The volume per atom and density of states near the Fermi level of 10 elemental crystals were computed at the SCAN level with VASP 6.6.1. The table below gives the results.

```
crystal        volume per atom (Å³)  DOS within 0.2 eV of the Fermi level (states/eV per atom)
Sn (I4_1/amd)                  27.5                                                       0.45
In (bcc)                       26.7                                                       0.45
In (P6_3/mmc)                  25.9                                                       0.38
Cd (hcp)                       21.6                                                       0.21
Ti (P6/mmm)                    17.0                                                       0.88
Al (fcc)                       16.1                                                       0.37
Ir (fcc)                       13.6                                                       0.77
Rh (fcc)                       13.5                                                       1.18
Ni (bcc)                       10.4                                                       1.01
Ni (hcp)                       10.4                                                       1.07
```

Where the density of states near the Fermi level was higher, the volume per atom was usually smaller. Against this, Sn had a higher density of states near the Fermi level than Cd (0.45 states/eV per atom and 0.21 states/eV per atom), while its volume per atom was larger (27.5 Å³ and 21.6 Å³). The highest density of states near the Fermi level in the table belonged to Rh (1.18 states/eV per atom), the lowest to Cd (0.21 states/eV per atom).